## Mean nearest-neighbour distance and density of states near the Fermi level of crystals that contain sulfur: calculated values

The following table gives calculated values of the mean nearest-neighbour distance and density of states near the Fermi level for 9 crystals that contain sulfur. All calculations were carried out with vdW-DF-C09 in SIESTA 5.4.2.

```json
[
  {"crystal": "NiS (NiAs type)", "mean nearest-neighbour distance (Å)": 2.3541, "DOS within 0.2 eV of the Fermi level (states/eV per atom)": 0.64},
  {"crystal": "Ti2FeSeS3 (Cm)", "mean nearest-neighbour distance (Å)": 2.3426, "DOS within 0.2 eV of the Fermi level (states/eV per atom)": 0.59},
  {"crystal": "LiMo3S6 (P-3m1)", "mean nearest-neighbour distance (Å)": 2.4367, "DOS within 0.2 eV of the Fermi level (states/eV per atom)": 0.57},
  {"crystal": "TaSO (Cmmm)", "mean nearest-neighbour distance (Å)": 2.1725, "DOS within 0.2 eV of the Fermi level (states/eV per atom)": 0.49},
  {"crystal": "NiSnS3 (R3m)", "mean nearest-neighbour distance (Å)": 2.4340, "DOS within 0.2 eV of the Fermi level (states/eV per atom)": 0.48},
  {"crystal": "TiS2 (CdI2 type)", "mean nearest-neighbour distance (Å)": 2.4143, "DOS within 0.2 eV of the Fermi level (states/eV per atom)": 0.18},
  {"crystal": "CdSnS2 (P4/mmm)", "mean nearest-neighbour distance (Å)": 2.7935, "DOS within 0.2 eV of the Fermi level (states/eV per atom)": 0.18},
  {"crystal": "SbAsTe2S (Cm)", "mean nearest-neighbour distance (Å)": 2.7177, "DOS within 0.2 eV of the Fermi level (states/eV per atom)": 0.12},
  {"crystal": "Ga2Ge2S5 (P-3m1)", "mean nearest-neighbour distance (Å)": 2.5315, "DOS within 0.2 eV of the Fermi level (states/eV per atom)": 0.10}
]
```

The values of the mean nearest-neighbour distance spanned the range between TaSO, with 2.1725 Å, and CdSnS2, with 2.7935 Å. As a tendency, the mean nearest-neighbour distance decreased across the table as the density of states near the Fermi level increased. One exception was NiS: its density of states near the Fermi level was higher than that of TaSO (0.64 states/eV per atom against 0.49 states/eV per atom), yet its mean nearest-neighbour distance, 2.3541 Å, was larger than the 2.1725 Å of TaSO. Similarly, LiMo3S6 showed a higher density of states near the Fermi level than TiS2 (0.57 states/eV per atom and 0.18 states/eV per atom, respectively) and nevertheless a mean nearest-neighbour distance that was larger (2.4367 Å and 2.4143 Å).